## Table of density of states near the Fermi level and work function for films that contain molybdenum

The table lists the density of states near the Fermi level and work function of 7 films that contain molybdenum, calculated with PBEsol in SIESTA. These calculations use structures that had already been relaxed with LDA.

```json
[
  {"crystal": "TiMoSi4(110)", "crystal structure": "F222", "film": "4.0 Å", "DOS within 0.2 eV of the Fermi level (states/eV per atom)": 0.59, "work function (eV)": 4.162},
  {"crystal": "MoP(10-10)", "crystal structure": "NiAs type", "film": "5.5 Å", "DOS within 0.2 eV of the Fermi level (states/eV per atom)": 0.69, "work function (eV)": 4.782},
  {"crystal": "Nb2W2Mo(100)", "crystal structure": "C2/m", "film": "19.4 Å", "DOS within 0.2 eV of the Fermi level (states/eV per atom)": 0.58, "work function (eV)": 3.289},
  {"crystal": "WMoN2(100)", "crystal structure": "Pnnm", "film": "7.3 Å", "DOS within 0.2 eV of the Fermi level (states/eV per atom)": 0.41, "work function (eV)": 4.478},
  {"crystal": "TiMo(010)", "crystal structure": "Cmmm", "film": "18.4 Å", "DOS within 0.2 eV of the Fermi level (states/eV per atom)": 1.10, "work function (eV)": 4.356},
  {"crystal": "NiMo2B2(010)", "crystal structure": "Immm", "film": "6.7 Å", "DOS within 0.2 eV of the Fermi level (states/eV per atom)": 0.46, "work function (eV)": 5.049},
  {"crystal": "WMo2C3(11-20)", "crystal structure": "P-6m2", "film": "8.6 Å", "DOS within 0.2 eV of the Fermi level (states/eV per atom)": 0.41, "work function (eV)": 4.239}
]
```

Sorting the crystals by density of states near the Fermi level leaves the work function without any clear order, so the two appear unrelated in this set. Averaged over the 3 crystals that contain tungsten, the work function comes to 4.002 eV, compared with 4.587 eV for the rest. The work function ranges from 3.289 eV for Nb2W2Mo(100) to 5.049 eV for NiMo2B2(010).